### Computed lattice parameter b, volume per atom, density and effective hole mass of crystals of space group Pm that contain phosphorus

Here are lattice parameter b, volume per atom, density and effective hole mass for 9 crystals of space group Pm that contain phosphorus. The calculations used LDA and were carried out in VASP.

```json
[
  {"crystal": "AlIn7As2P6", "b (Å)": 4.13, "volume per atom (Å³)": 24.791, "density (g/cm³)": 4.88, "hole mass (mₑ)": 0.12},
  {"crystal": "GaIn7As2P6", "b (Å)": 4.12, "volume per atom (Å³)": 24.758, "density (g/cm³)": 5.07, "hole mass (mₑ)": 0.08},
  {"crystal": "Al2In2As3P", "b (Å)": 4.08, "volume per atom (Å³)": 24.117, "density (g/cm³)": 4.64, "hole mass (mₑ)": 0.38},
  {"crystal": "GaIn5P6", "b (Å)": 4.07, "volume per atom (Å³)": 23.901, "density (g/cm³)": 4.80, "hole mass (mₑ)": 0.13},
  {"crystal": "AlGaSbP", "b (Å)": 4.07, "volume per atom (Å³)": 23.726, "density (g/cm³)": 4.36, "hole mass (mₑ)": 0.29},
  {"crystal": "AlInAsP", "b (Å)": 4.06, "volume per atom (Å³)": 23.591, "density (g/cm³)": 4.36, "hole mass (mₑ)": 0.18},
  {"crystal": "YAlGa2P4", "b (Å)": 3.91, "volume per atom (Å³)": 22.111, "density (g/cm³)": 3.56, "hole mass (mₑ)": 0.81},
  {"crystal": "Al2GaInP4", "b (Å)": 3.90, "volume per atom (Å³)": 21.095, "density (g/cm³)": 3.57, "hole mass (mₑ)": 0.34},
  {"crystal": "Ga2AsP", "b (Å)": 3.89, "volume per atom (Å³)": 20.810, "density (g/cm³)": 4.89, "hole mass (mₑ)": 0.15}
]
```

The density ranges from 3.56 g/cm³ for YAlGa2P4 to 5.07 g/cm³ for GaIn7As2P6. Crystals with a larger effective hole mass mostly have a lower density.

Al2In2As3P and AlGaSbP are one exception to this. The effective hole mass of Al2In2As3P is larger (0.38 mₑ against 0.29 mₑ). Its density is higher (4.64 g/cm³ against 4.36 g/cm³). The 5 crystals that contain arsenic have a mean density of 4.77 g/cm³. The others have a mean of 4.07 g/cm³.

Expect small errors from LDA. Volumes come out slightly small, and densities slightly high.